# A table of volume per atom and density for crystals that contain aluminium

For 10 crystals that contain aluminium, the following table gives the volume per atom and density as calculated with PET-OMat-S in UPET 0.3.1.

```
crystal        structure  volume per atom (Å³)  density (g/cm³)
Al3Pt         Cu3Au type                 15.08            7.601
Zr3Hf3Al6C10        P3m1                 12.13            6.787
Al3Ni4Ge           Im-3m                 12.11            6.658
Al4CuPt             Cmmm                 17.05            5.949
Al3InAg4Te8           C2                 32.33            5.290
Al2Ga2Sb3As           Cm                 28.37            4.636
Al4Ga4PN7             Cm                 12.19            4.394
GaAlAs2           Pmc2_1                 23.67            4.324
AlInAsP       I2_12_12_1                 24.81            4.145
Al2BN3             I-4m2                  8.99            3.289
```

The density does not follow the volume per atom in any obvious way across this set of crystals. The density of a crystal is its mean atomic mass divided by its volume per atom. With the mass in u and the volume in Å³, multiplying by 1.6605 gives the density in g/cm³. Of all the crystals in the table, Al3InAg4Te8 has the largest volume per atom at 32.33 Å³, while Al2BN3 has the smallest volume per atom at 8.99 Å³. The 3 crystals that contain arsenic have a mean volume per atom of 25.62 Å³. The others average 15.70 Å³.